For 12 crystals of space group P-4m2, the table gives the mean nearest-neighbour distance, shear modulus and lattice thermal conductivity at 300 K as calculated with PBEsol in VASP 6.6.1.

```
crystal  mean nearest-neighbour distance (Å)  shear modulus (GPa)  lattice thermal conductivity at 300 K (W/(m K))
B2SbP                                   2.07                111.5                                           185.77
ScAlN2                                  1.97                 58.0                                            83.46
Si3Ge                                   2.37                 59.3                                            68.78
Si7Ge                                   2.36                 60.6                                            53.02
Be2TeS                                  2.22                 50.4                                            50.52
Al2AsP                                  2.40                 42.5                                            50.25
AlInAs2                                 2.51                 32.1                                            20.00
MgZnS2                                  2.36                 24.1                                            16.68
Zn2TeS                                  2.43                 27.9                                            12.07
ZnCdSe2                                 2.50                 20.7                                             7.24
ZnCdTe2                                 2.68                 18.1                                             6.47
MgCdSe2                                 2.59                 15.0                                             6.46
```

On the whole, the shear modulus rises with the lattice thermal conductivity at 300 K, though not in every case. An exception is ScAlN2: its lattice thermal conductivity at 300 K is higher than that of Si7Ge (83.46 W/(m K) against 53.02 W/(m K)), yet its shear modulus is lower (58.0 GPa against 60.6 GPa). For the 3 crystals that contain cadmium, the shear modulus averages 17.9 GPa. The remaining crystals average 51.8 GPa. In the table, the highest shear modulus belongs to B2SbP (111.5 GPa) and the lowest shear modulus to MgCdSe2 (15.0 GPa).